Lattice parameter a and lattice parameter b for a set of crystals of space group Imma that contain copper

For 7 crystals of space group Imma that contain copper, the lattice parameter a and lattice parameter b were calculated with PET-OMat-S, using UPET, and are collected in the table that follows.

```
crystal	a (Å)	b (Å)
CoCu	5.0574	7.02
AlCoCu	4.6405	4.76
AlCuRu	4.6186	5.09
CrCuSnS4	7.1742	7.32
TaCoCu	4.7427	4.87
TiCoCu	4.7191	4.84
Al2CuO4	5.5930	5.68
```

Of the crystals in the table, CrCuSnS4 has the largest lattice parameter b, at 7.32 Å, and AlCoCu the smallest, at 4.76 Å. A general tendency may be observed here: the larger the lattice parameter a, the larger, as a rule, the lattice parameter b. Consider, as a counterexample, TiCoCu and AlCuRu. The lattice parameter a is 4.7191 Å for TiCoCu and 4.6186 Å for AlCuRu, whereas the lattice parameter b is 4.84 Å and 5.09 Å, so the lattice parameter b of TiCoCu is smaller despite its larger lattice parameter a.